## Volume per atom and minimum direct gap across a set of crystals that contain aluminium

Calculated with SCAN in VASP, the volume per atom and minimum direct gap of 11 crystals that contain aluminium are collected in the table below. From the formula alone follows the mean atomic mass, which is therefore not a calculated quantity.

```
crystal            volume per atom (Å³)  mean atomic mass (u)  minimum direct gap (eV)
AlB3N4 (P-43m)                      7.0                  14.4                     4.14
LuAl3O6 (R3)                        9.4                  35.2                     5.95
BaZrAl2O6 (R32)                    10.8                  37.9                     3.52
ZnAlPS (R3m)                       19.9                  38.8                     2.60
Y2AlGaN4 (I-4)                     13.0                  41.3                     3.23
Sc2AlBiO6 (P-6m2)                  12.9                  42.2                     2.44
InAlN2 (R3m)                       12.9                  42.5                     1.21
AlGaIn2N4 (P-4m2)                  13.0                  47.8                     1.04
AlGaIn2N4 (I-4)                    13.0                  47.8                     1.33
GaAlAs2 (R3m)                      22.7                  61.6                     1.15
AlGaInAs3 (P3m1)                   24.5                  72.7                     0.40
```

The largest minimum direct gap in the table belongs to LuAl3O6 (5.95 eV), the smallest to AlGaInAs3 (0.40 eV). Where the mean atomic mass is higher, the minimum direct gap is usually smaller.

With a mean atomic mass of 35.2 u, LuAl3O6 exceeds AlB3N4 (14.4 u) in this respect, yet the minimum direct gap of LuAl3O6, 5.95 eV, is larger than that of AlB3N4, 4.14 eV. On average, the minimum direct gap is 0.99 eV for the 4 crystals that contain indium and 3.29 eV for the rest.